Net spin moment per atom, degree of spin polarisation near the Fermi level and Fermi velocity for a set of crystals that contain chromium

For 8 crystals that contain chromium, the net spin moment per atom, degree of spin polarisation near the Fermi level and Fermi velocity were calculated with r2SCAN using VASP. The results are given below. The calculations used structures previously relaxed with PBEsol.

```
crystal   structure  net moment per atom (μB)  degree of spin polarisation (%)  mean Fermi velocity (×10⁵ m/s)
CrNi3         P-6m2                       0.4                            36.42                           2.840
TaCrN2         I4mm                       0.6                            19.16                           4.178
CrAgTeSe        R3m                       0.7                            91.50                           4.018
VCrN2        P4/mmm                       0.8                            56.30                           2.660
CrCdS2          R3m                       1.0                           100.00                           2.946
MnCrBiP        P3m1                       1.4                            25.60                           3.494
CrSb      NiAs type                       1.5                            52.53                           5.410
ZnCr2Ni      P4/mmm                       1.8                            50.64                           2.629
```

Within this set, the degree of spin polarisation near the Fermi level does not follow the net spin moment per atom in any clear way. ZnCr2Ni shows the largest net spin moment per atom, 1.8 μB, while CrNi3 shows the smallest net spin moment per atom, 0.4 μB.